We calculated the densities of states near the Fermi level of 9 crystals of space group Pmm2 with r2SCAN in the unnamed plane-wave code. The table gives the values. Structural relaxation had been carried out earlier with PBEsol, and the relaxed structures were used as given. The column for mean atomic mass was filled in from the formulas, not from the calculations.

\begin{tabular}{lrr}
\hline
crystal & DOS within 0.2 eV of the Fermi level (states/eV per atom) & mean atomic mass (u) \\
\hline
In3Ag3AuSb & 0.324 & 123.3 \\
CuAgSn2 & 0.344 & 102.2 \\
In2Co3Pd3Sb2 & 0.547 & 96.9 \\
In2Co3Pd3Sn2 & 0.558 & 96.3 \\
La2Al3In & 0.476 & 78.9 \\
TaSn2SbO6 & 0.229 & 63.6 \\
NbSn2SbO6 & 0.234 & 54.8 \\
VSn2SbO6 & 0.210 & 50.6 \\
ZrNbGe2O6 & 0.219 & 42.5 \\
\hline
\end{tabular}

Crystals with a higher density of states near the Fermi level mostly had a higher mean atomic mass as well. Against this tendency, In2Co3Pd3Sn2 had a higher density of states near the Fermi level than In3Ag3AuSb (0.558 states/eV per atom against 0.324 states/eV per atom) but a mean atomic mass that was lower (96.3 u against 123.3 u). The density of states near the Fermi level ranged from 0.210 states/eV per atom for VSn2SbO6 to 0.558 states/eV per atom for In2Co3Pd3Sn2, so these two crystals had the lowest and the highest density of states near the Fermi level in the set. A mean density of states near the Fermi level of 0.476 states/eV per atom was found for the 4 crystals that contain indium, and one of 0.247 states/eV per atom for all others. Along VSn2SbO6 0.210 states/eV per atom, NbSn2SbO6 0.234 states/eV per atom, TaSn2SbO6 0.229 states/eV per atom, where only one element changed, going down its group, the density of states near the Fermi level showed no steady rise or fall.